Using r2SCAN in Quantum ESPRESSO 7.5, the minimum direct gaps were calculated for 11 crystals that contain fluorine, and the results are tabulated below. The geometries used were relaxed with PBEsol in advance. Unlike the other columns, the mean atomic mass comes from the formula alone.

| crystal | structure | minimum direct gap (eV) | mean atomic mass (u) |
|---|---|---|---|
| CsBrF | I4/mmm | 3.026 | 77.3 |
| Ag5Cl4F | I4/mmm | 1.611 | 70.0 |
| Cs2MgH2F2 | I4/mmm | 4.285 | 47.2 |
| Rb2MgF4 | I4/mmm | 7.463 | 38.7 |
| KZnF3 | cubic perovskite | 6.554 | 32.3 |
| NiF2 | rutile | 2.782 | 32.2 |
| RbKMg2F6 | P4/mmm | 8.534 | 28.7 |
| LiNbF6 | R-3 | 6.043 | 26.7 |
| CaF2 | fluorite | 8.311 | 26.0 |
| ScF3 | ReO3 type | 7.779 | 25.5 |
| AlF3 | R-3c | 8.789 | 21.0 |

The minimum direct gap of AlF3 is the largest in the table, at 8.789 eV, and that of Ag5Cl4F the smallest, at 1.611 eV. On the whole, the minimum direct gap falls as the mean atomic mass rises. Cs2MgH2F2 and NiF2 run against this: Cs2MgH2F2 has the higher mean atomic mass (47.2 u against 32.2 u), yet its minimum direct gap is larger, 4.285 eV against 2.782 eV. The mean atomic mass is almost equal for KZnF3 and NiF2, at 32.3 u and 32.2 u, yet their minimum direct gap differs clearly, 6.554 eV against 2.782 eV.